## Exercise: comparing elastic constant C33 and shear modulus across crystals that contain lithium

Here are 13 crystals that contain lithium together with their elastic constant C33 and shear modulus. These values are calculated, not measured: the method is CHGNet 0.3.0, and the program is the chgnet package.

| crystal | C33 (GPa) | shear modulus (GPa) |
|---|---|---|
| LiInTe2 (I-42d) | 35.0 | 2 |
| LiNbO3 (R-3) | 88.0 | 17 |
| Li2TiMoO6 (R3) | 89.6 | 24 |
| LiCrS2 (P-3m1) | 86.9 | 25 |
| Li2SnO2 (P-3m1) | 141.6 | 36 |
| Li2NbVO6 (R3) | 140.6 | 44 |
| Li2NbBiO6 (R3) | 165.9 | 53 |
| LiTiO2 (P4/mmm) | 421.2 | 54 |
| LiTaO3 (R3c) | 211.5 | 64 |
| Li2NbSbO6 (R-3) | 198.7 | 70 |
| Li2NbVO6 (R-3) | 222.3 | 75 |
| Li2TaSbO6 (R-3) | 222.1 | 75 |
| Li2TaNbO6 (R-3) | 219.7 | 77 |

If we sort by shear modulus, Li2TaNbO6 comes out on top with 77 GPa and LiInTe2 ends up last with 2 GPa. Comparing the columns, crystals with a higher elastic constant C33 mostly have a higher shear modulus as well. A departure from this is found for LiTiO2 and Li2TaNbO6. Although the elastic constant C33 of LiTiO2 is higher (421.2 GPa versus 219.7 GPa), its shear modulus is lower (54 GPa versus 77 GPa). Splitting the table helps here. The 3 crystals that contain tantalum average 72 GPa in shear modulus, while the rest average 40 GPa.